# Density and formation energy of crystals of space group P6_3/mmc that contain oxygen

Here are 6 crystals of space group P6_3/mmc that contain oxygen. For each I give the density and formation energy as I calculated them at the SevenNet-0 level with SevenNet 0.13.0.

| crystal | density (g/cm³) | formation energy (eV/atom) |
|---|---|---|
| AlCuO2 | 4.973 | -2.107 |
| GaInO3 | 6.446 | -1.755 |
| GaCuO2 | 6.050 | -1.360 |
| InCuO2 | 6.146 | -1.177 |
| TlCuO2 | 7.827 | -0.614 |
| TlAuO2 | 10.445 | -0.480 |

As far as I can see, formation energy and density tend to rise together here. GaCuO2 and GaInO3 don't fit the trend. Although GaCuO2 has the higher formation energy (-1.360 eV/atom versus -1.755 eV/atom), its density is lower: 6.050 g/cm³ against 6.446 g/cm³. When only one element is replaced by the next one down its group, I see the formation energy increase each time: AlCuO2 -2.107 eV/atom, GaCuO2 -1.360 eV/atom, InCuO2 -1.177 eV/atom, TlCuO2 -0.614 eV/atom.